The following table summarizes the elastic constant C44, bulk modulus and band gap calculated for 9 crystals that contain zinc, where every calculation used PBEsol in VASP.

```
crystal        structure  C44 (GPa)  bulk modulus (GPa)  band gap (eV)
ZnIr           CsCl type      138.9                 238           0.00
ZnPd              P4/mmm       92.4                 168           0.00
Hf2ZnCdO6             R3       28.5                 159           3.33
ZnO          zinc blende       63.6                 145           0.58
MgZnNF             P-6m2       47.0                 119           0.00
LiZn2Rh          Heusler       83.9                 119           0.00
MgZnHgO3            P3m1       20.4                 115           0.00
ZnWO4              F-43m       15.8                  67           5.08
Mg3Zn2CdSe6         P3m1       14.3                  53           1.22
```

Across the table, the bulk modulus generally follows the elastic constant C44: where the elastic constant C44 is higher, the bulk modulus is usually higher too. This trend does not hold for every pair, however. Of LiZn2Rh and Hf2ZnCdO6, LiZn2Rh has the higher elastic constant C44 (83.9 GPa against 28.5 GPa), yet its bulk modulus (119 GPa) is lower than that of Hf2ZnCdO6 (159 GPa). For the 3 crystals that contain magnesium, the mean bulk modulus amounts to 96 GPa, whereas the other crystals have a mean of 149 GPa.